The table lists minimum direct gap and effective electron mass for 12 crystals that contain oxygen. I calculated all values with LDA in PySCF. All structures had been relaxed with PBEsol first.

| crystal | structure | minimum direct gap (eV) | electron mass (mₑ) |
|---|---|---|---|
| K3AuO | Pm-3m | 0.46 | 0.31 |
| SiO2 | P4_12_12 | 6.00 | 3.55 |
| K3IO | Pm-3m | 1.00 | 0.30 |
| Li2NbBiO6 | R-3 | 1.69 | 0.71 |
| GeO2 | P4_12_12 | 3.24 | 0.45 |
| ZrGeO4 | Cmmm | 1.16 | 0.36 |
| La2LuYO6 | P3m1 | 3.55 | 1.30 |
| Ti2N2O | Cmc2_1 | 2.07 | 0.90 |
| SrTiO3 | cubic perovskite | 2.13 | 0.52 |
| TiSiO4 | Cmmm | 0.92 | 0.80 |
| K3BrO | Pm-3m | 0.73 | 0.32 |
| LaScO3 | P3m1 | 3.68 | 0.95 |

A larger minimum direct gap tends to go with a larger effective electron mass, though not in every case. Compare GeO2 and TiSiO4. The minimum direct gap of GeO2 is larger (3.24 eV against 0.92 eV), but its effective electron mass, 0.45 mₑ, is smaller than that of TiSiO4, 0.80 mₑ.

K3IO and K3BrO break the tendency too. K3IO has the larger minimum direct gap (1.00 eV against 0.73 eV), yet its effective electron mass is smaller (0.30 mₑ against 0.32 mₑ). 3 crystals contain potassium. Their minimum direct gap averages 0.73 eV, against 2.72 eV for the remaining ones. Of all entries, SiO2 has the largest minimum direct gap (6.00 eV) and K3AuO the smallest (0.46 eV).